The table lists the mean nearest-neighbour distance, density of states near the Fermi level, Fermi velocity and product of resistivity and mean free path of 9 crystals that contain titanium, calculated with r2SCAN in the unnamed code.

```
crystal,structure,mean nearest-neighbour distance (Å),DOS within 0.2 eV of the Fermi level (states/eV per atom),mean Fermi velocity (×10⁵ m/s),resistivity × mean free path (×10⁻¹⁶ Ω m²)
TiTaNb2,Heusler,2.8462,1.787,4.220,4.138
TiMo,P2_1/m,2.6539,1.056,3.456,8.068
TiVC2,P4/mmm,2.1101,0.408,4.595,9.248
Zr2TiZn,P4/mmm,2.9415,1.134,2.773,10.009
Ti2In,I4/mmm,2.8782,1.071,2.643,11.157
TiAlWMo,F-43m,2.7227,0.985,2.592,11.303
TiPd2,I4/mmm,2.6688,0.639,3.416,11.445
Ti2InW,P4/mmm,2.7797,0.591,3.603,14.909
Ti2Cu,I4/mmm,2.6912,0.469,3.609,16.871
```

The density of states near the Fermi level ranges from 0.408 states/eV per atom for TiVC2 to 1.787 states/eV per atom for TiTaNb2. As a rule, the density of states near the Fermi level is higher where the mean nearest-neighbour distance is larger.

The tendency does not hold for Ti2InW and TiMo. Although Ti2InW has a larger mean nearest-neighbour distance (2.7797 Å against 2.6539 Å), its density of states near the Fermi level is lower than that of TiMo (0.591 states/eV per atom against 1.056 states/eV per atom). A similar mean nearest-neighbour distance, 2.8462 Å for TiTaNb2 and 2.8782 Å for Ti2In, does not bring a similar density of states near the Fermi level. The values are 1.787 states/eV per atom and 1.071 states/eV per atom.